**Mean nearest-neighbour distance, refractive index and lattice parameter c of crystals of space group Cm that contain nitrogen**

We calculated the mean nearest-neighbour distance, refractive index and lattice parameter c of 10 crystals of space group Cm that contain nitrogen with r2SCAN, using the unnamed code. The table collects the results. The column with the mean atomic mass needs no calculation. The formula fixes it.

| crystal | mean nearest-neighbour distance (Å) | long-wavelength refractive index | mean atomic mass (u) | c (Å) |
|---|---|---|---|---|
| YSc4InN6 | 2.253 | 2.962 | 38.97 | 5.638 |
| Y2ScInN4 | 2.312 | 2.872 | 49.20 | 5.815 |
| Sc3AlGaInN6 | 2.158 | 2.832 | 35.87 | 5.438 |
| Sc3AlInN5 | 2.169 | 2.820 | 34.67 | 7.684 |
| B2AsN | 1.719 | 2.791 | 27.64 | 4.929 |
| Sc3AlBN5 | 1.869 | 2.710 | 24.27 | 7.599 |
| YScAlGaN4 | 2.007 | 2.664 | 35.82 | 5.552 |
| AlGa4InN6 | 1.935 | 2.339 | 42.06 | 5.239 |
| YAlGa4N6 | 1.939 | 2.336 | 39.90 | 5.214 |
| Al3InN4 | 1.917 | 2.194 | 31.47 | 5.575 |

The refractive index ranges from 2.194 for Al3InN4 up to 2.962 for YSc4InN6. Crystals with a higher refractive index mostly have a larger mean nearest-neighbour distance too. B2AsN and YAlGa4N6 go against this. B2AsN has the higher refractive index, 2.791 to 2.336, while its mean nearest-neighbour distance of 1.719 Å is smaller than the 1.939 Å of YAlGa4N6. Compare Sc3AlBN5 with AlGa4InN6 as well. The refractive index is higher for Sc3AlBN5 (2.710) than for AlGa4InN6 (2.339), and still the mean nearest-neighbour distance of Sc3AlBN5 is smaller: 1.869 Å against 1.935 Å. Split the table: 6 crystals contain scandium. Their mean refractive index is 2.810, against 2.415 for the rest.